My calculations with rev-vdW-DF2 in CP2K 2026.2 gave the minimum direct gaps of the 11 crystals of space group P3m1 shown in the table. Before these calculations, I had relaxed the crystal structures with r2SCAN. Unlike the other columns, the mean atomic mass comes from the formula and not from the calculations.

| crystal | mean atomic mass (u) | minimum direct gap (eV) |
|---|---|---|
| Cd3Te2Se | 111.90 | 0.16 |
| Al2InSb3 | 89.01 | 0.51 |
| Zn3Te2Se | 88.39 | 0.42 |
| Cd3HgS4 | 83.26 | 0.46 |
| Zn4TeSeS2 | 66.53 | 0.15 |
| SnC | 65.36 | 1.67 |
| GeC | 42.32 | 3.49 |
| AlGa4BN6 | 33.39 | 2.41 |
| Sc5BN6 | 26.64 | 1.92 |
| SiC | 20.05 | 3.21 |
| Al5BN6 | 19.15 | 4.23 |

As far as I can see, the minimum direct gap tends to be smaller where the mean atomic mass is higher, with some exceptions. I noticed at least one case that does not fit. With 89.01 u, the mean atomic mass of Al2InSb3 is higher than the 66.53 u of Zn4TeSeS2, but the minimum direct gap of Al2InSb3 is larger, at 0.51 eV against 0.15 eV. The crystals SiC 3.21 eV, GeC 3.49 eV, SnC 1.67 eV differ only in one element, which moves down a group. Along this series the minimum direct gap does not change in one direction only. Of all the crystals in the table, Al5BN6 has the largest minimum direct gap (4.23 eV) and Zn4TeSeS2 the smallest (0.15 eV).